We calculated the effective electron mass and lattice parameter b of 8 crystals of space group I2_12_12_1 that contain selenium with r2SCAN, using VASP 6.6.1. The results are summarized in the table. The mean atomic mass comes from the formula of each crystal rather than from the calculations.

```
crystal   mean atomic mass (u)  electron mass (mₑ)   b (Å)
TiSeS                     53.0                1.22  5.7314
GeSeS                     61.2                0.69  5.9150
AlAgSeS                   61.5                0.21  5.9527
GaAgSeS                   72.2                0.14  5.9811
Cd2SeS                    84.0                0.12  6.0114
InAgSeS                   83.4                0.10  6.0888
SnSeS                     76.6                0.31  6.1006
AlAgTeSe                  85.4                0.16  6.3046
```

- The largest lattice parameter b in the table belongs to AlAgTeSe, at 6.3046 Å, and the smallest to TiSeS, at 5.7314 Å.
- Crystals with a larger lattice parameter b tend to have a higher mean atomic mass as well.
- One exception is SnSeS. Its lattice parameter b of 6.1006 Å is larger than the 6.0114 Å of Cd2SeS, but its mean atomic mass, 76.6 u, is lower than that of Cd2SeS, 84.0 u.
- In the series AlAgSeS 5.9527 Å, GaAgSeS 5.9811 Å, InAgSeS 6.0888 Å, only one element changes, moving down its group, and the lattice parameter b rises at each step.
- Of the crystals listed, 4 contain silver. Their mean lattice parameter b is 6.0818 Å, compared with 5.9396 Å for the others.